Below are calculated substitution energy and gap between filled and empty levels for 8 sulfur-doped crystals. The calculations used PBE+D3(BJ) and ran in VASP.

```
crystal    crystal structure                     defect  substitution energy (eV)  gap between filled and empty levels (eV)
In2TeSe                   P1  S-doped, cell of 32 atoms                    -0.147                                       0.5
YIO                   P4/nmm  S-doped, cell of 24 atoms                     2.089                                       0.0
ZrHf2Se6               P-3m1  S-doped, cell of 36 atoms                    -0.486                                       0.2
InSe                     R3m  S-doped, cell of 28 atoms                    -0.199                                       0.3
Ti2BrN2Cl               Pmm2  S-doped, cell of 24 atoms                     2.156                                       0.0
MgCdI2Br2               Pmm2  S-doped, cell of 24 atoms                     1.894                                       0.0
Ga3InSe4                P3m1  S-doped, cell of 32 atoms                    -0.236                                       0.6
Ge5SnN8                 R-3m  S-doped, cell of 28 atoms                     1.204                                       0.0
```

In most cases, the crystal with the higher substitution energy has the smaller gap between filled and empty levels. Not every crystal fits. S-doped In2TeSe has a higher substitution energy than S-doped ZrHf2Se6, -0.147 eV against -0.486 eV. Yet its gap between filled and empty levels is larger, 0.5 eV against 0.2 eV. Each defect is neutral. Its energy is given for atoms exchanged with the pure elements.